Calculated band gap, density and mean nearest-neighbour distance of crystals that contain cadmium

Using PBE as implemented in VASP, the band gap, density and mean nearest-neighbour distance were computed for 10 crystals that contain cadmium. The table summarizes these values.

```
crystal      structure  band gap (eV)  density (g/cm³)  mean nearest-neighbour distance (Å)
Cd4AgAu3Sb4      P-43m          0.000            9.117                                2.887
Mn2ZnCd3O6          Cm          0.000            5.629                                2.069
Cd2Sn2TeS3        Pmmm          0.000            5.738                                2.851
CdCoTe2          P-4m2          0.191            5.828                                2.641
CdPb2Se3          Immm          0.279            7.566                                2.943
CdSnSe2           P3m1          0.669            4.753                                2.741
Cd4SeS3          P-43m          0.866            4.806                                2.588
CdPbCl4         P4/mmm          2.029            4.805                                2.920
Na2CdSe2O6        R-3m          3.461            4.016                                1.919
Ca3CdF8           Cmmm          5.027            3.816                                2.385
```

As a rule, though not without exceptions, the crystals whose band gap is larger are those whose density is lower. The comparison of CdPb2Se3 with Mn2ZnCd3O6 runs against this pattern. Although CdPb2Se3 has a larger band gap (0.279 eV versus 0.000 eV), its density of 7.566 g/cm³ is higher than that of Mn2ZnCd3O6 (5.629 g/cm³).

As a rule, PBE gives band gaps that are smaller than those found by measurement. It should be kept in mind that such calculations do not establish whether each of these crystals can be synthesized. Some are known only as theoretical structures.